Table of electron affinity and minimum direct gap for films that contain aluminium

Calculated values of the electron affinity and minimum direct gap follow for 7 films that contain aluminium. The method is HSE06+D3(BJ), and the program is VASP. The crystal structures had been relaxed with PBE beforehand.

| crystal | crystal structure | film | electron affinity (eV) | minimum direct gap (eV) |
|---|---|---|---|---|
| Al2O3(100) | C2/m | 11.6 Å | 2.24 | 6.1 |
| Al2GaAsP2(11-20) | P3m1 | 3.9 Å | 3.43 | 2.9 |
| Al2AsP(11-20) | R3m | 7.9 Å | 4.04 | 2.3 |
| Al5As3P2(110) | – | 10 Å, P at the surface | 4.42 | 2.0 |
| Al3Ga2As3P2(100) | Imm2 | 8.0 Å | 3.92 | 1.9 |
| AlAs(110) | zinc blende | 6.1 Å | 4.90 | 1.2 |
| Al3SbAsP(11-20) | P3m1 | 6.2 Å | 4.85 | 0.7 |

In most cases, a crystal whose minimum direct gap is larger has a smaller electron affinity. Al2AsP(11-20) and Al3Ga2As3P2(100) run against this tendency. Al2AsP(11-20) has the larger minimum direct gap, 2.3 eV against 1.9 eV, but its electron affinity, 4.04 eV, is larger than the 3.92 eV of Al3Ga2As3P2(100).